Calculations with PBEsol in the unnamed code yield the minimum optical phonon frequency and longitudinal speed of sound of the 10 crystals of four elements in the table.

| crystal | min. optical phonon at Γ (cm⁻¹) | longitudinal speed of sound (km/s) |
|---|---|---|
| TiAlCoRu (F-43m) | 248 | 7.10 |
| Sc2AlGaN4 (I-4) | 221 | 7.74 |
| TaNb2CN2 (Amm2) | 186 | 7.61 |
| LiScRhSb (F-43m) | 161 | 5.31 |
| Al4CoNiRu2 (I4/mmm) | 146 | 6.94 |
| LiYRhSb (F-43m) | 137 | 4.91 |
| Al5Co2NiIr2 (P2/m) | 112 | 6.07 |
| La2ScAlO6 (C2/m) | 84 | 6.87 |
| AlGaInSb3 (Cm) | 45 | 4.03 |
| Lu2ScAlO6 (C2/m) | -69 | 5.97 |

In the table, the highest longitudinal speed of sound belongs to Sc2AlGaN4 (7.74 km/s) and the lowest longitudinal speed of sound to AlGaInSb3 (4.03 km/s). Where the minimum optical phonon frequency is higher, the longitudinal speed of sound is mostly higher too. A counterexample is LiScRhSb, whose minimum optical phonon frequency of 161 cm⁻¹ is higher than the 84 cm⁻¹ of La2ScAlO6, while its longitudinal speed of sound, 5.31 km/s, is lower than the 6.87 km/s found for La2ScAlO6. For the 3 crystals that contain antimony, the longitudinal speed of sound averages 4.75 km/s. The remaining crystals average 6.90 km/s. Imaginary phonon frequencies are listed in the table as negative values. Where they occur, the structure is not stable in the given form.